Shear modulus, Poisson's ratio and elastic constant C12 across a set of crystals of space group I4/mmm that contain silicon

This update covers 10 crystals of space group I4/mmm that contain silicon, with the shear modulus, Poisson's ratio and elastic constant C12 of each calculated with PET-OMAD-S in UPET 0.3.1.

```
crystal   shear modulus (GPa)  Poisson's ratio  C12 (GPa)
Si                         36             0.31      72.28
CaPd2Si2                   42             0.33      58.15
SrAu2Si2                   43             0.30      45.72
ZrPt2Si2                   55             0.37     130.77
CaCu2Si2                   61             0.24      39.34
ZrNi2Si2                   67             0.32     105.66
LaIr2Si2                  103             0.23     124.79
VSi2                      125             0.21     163.70
Re2Si                     137             0.30     231.94
VW4Si10                   164             0.19     125.69
```

Where the shear modulus is higher, the elastic constant C12 is usually higher too. CaCu2Si2 and Si go against this. The shear modulus of CaCu2Si2 is higher (61 GPa versus 36 GPa), but its elastic constant C12, 39.34 GPa, is lower than the 72.28 GPa of Si. At the top end of the elastic constant C12 column is Re2Si (231.94 GPa), and at the bottom end is CaCu2Si2 (39.34 GPa).